**Lattice parameter b and lattice parameter a of crystals of space group Pc that contain oxygen**

For 6 crystals of space group Pc that contain oxygen, the lattice parameter b and lattice parameter a were calculated with PBE. The calculations were run in CP2K, and the results are collected in the table below.

```
crystal   b (Å)  a (Å)
WMoO6    5.4536   7.34
HfTiO4   4.9581   4.96
ZrTiO4   4.9964   4.99
HfGeO4   4.9352   4.89
HfWO4    5.0398   5.04
ZrNbO4   5.2323   5.04
```

The lattice parameter b and the lattice parameter a tend to increase together. The lattice parameter a ranges from 4.89 Å for HfGeO4 to 7.34 Å for WMoO6.